# Crystals of three elements: minimum direct gap and effective hole mass

The table below lists minimum direct gap and effective hole mass for 14 crystals of three elements, calculated with mBJ in VASP 6.6.1. Before these calculations, the structures were relaxed with PBEsol, which is not the method used here. The mean atomic mass requires no calculation of the kind described here. It is fixed by the formula.

```
crystal	structure	mean atomic mass (u)	minimum direct gap (eV)	hole mass (mₑ)
Al4Sb3As	P-43m	68.52	1.603	0.242
Al2SbAs	Cm	62.66	1.271	0.276
LiBeP	P4/nmm	15.64	2.228	0.408
ScAgSe2	R3m	77.69	2.126	0.453
Si2SnC3	I-4m2	35.15	2.557	0.488
Cd3SeS2	I-4m2	80.05	2.325	0.515
ScAlN2	R-3m	24.99	3.475	0.557
GaBN2	R3m	27.14	4.175	0.665
Ag3SbO3	R3c	70.48	2.716	1.538
MgSiN2	Pna2_1	20.10	5.856	1.696
CaSi6N8	Imm2	21.38	4.805	1.832
HfGeO4	Cmmm	52.52	3.501	1.931
SnSiO4	Pmn2_1	35.13	3.481	1.984
Si3GeO8	C2	23.74	7.143	3.528
```

In general, the minimum direct gap is larger where the effective hole mass is larger. SnSiO4 and MgSiN2 do not follow the tendency. The effective hole mass is 1.984 mₑ for SnSiO4 and 1.696 mₑ for MgSiN2, so larger for SnSiO4, while the minimum direct gap of SnSiO4 (3.481 eV) is smaller than that of MgSiN2 (5.856 eV). The minimum direct gap ranges from 1.271 eV for Al2SbAs to 7.143 eV for Si3GeO8.